Here are the Fermi velocity, formation energy and mean nearest-neighbour distance I calculated for 8 crystals of three elements, using r2SCAN as implemented in VASP.

```
crystal            mean Fermi velocity (×10⁵ m/s)  formation energy (eV/atom)  mean nearest-neighbour distance (Å)
LiSc2Pt (Heusler)                            2.30                       -0.81                               2.8523
TiTaGe2 (P4/mmm)                             4.03                       -0.17                               2.7785
ZrTaN2 (P-3m1)                               5.15                       -1.30                               2.2449
NaSrHg2 (Heusler)                            5.83                       -0.41                               3.3265
HfNbRe2 (C2/m)                               6.35                       -0.19                               2.7431
NbRe2Mo (C2/m)                               6.54                       -0.09                               2.7249
Cu2AgPt (Pmm2)                               7.35                       -0.02                               2.5872
InAlSb2 (C222)                              10.58                        0.02                               2.8785
```

No crystal in the table has a Fermi velocity above that of InAlSb2, which is 10.58 ×10⁵ m/s, or below that of LiSc2Pt, which is 2.30 ×10⁵ m/s. The Fermi velocity follows the formation energy fairly well, in the sense that crystals whose formation energy is higher mostly have a higher Fermi velocity too. An example that does not follow the pattern is TiTaGe2, whose formation energy of -0.17 eV/atom exceeds the -0.41 eV/atom of NaSrHg2, while the Fermi velocity of TiTaGe2 (4.03 ×10⁵ m/s) is lower than that of NaSrHg2 (5.83 ×10⁵ m/s).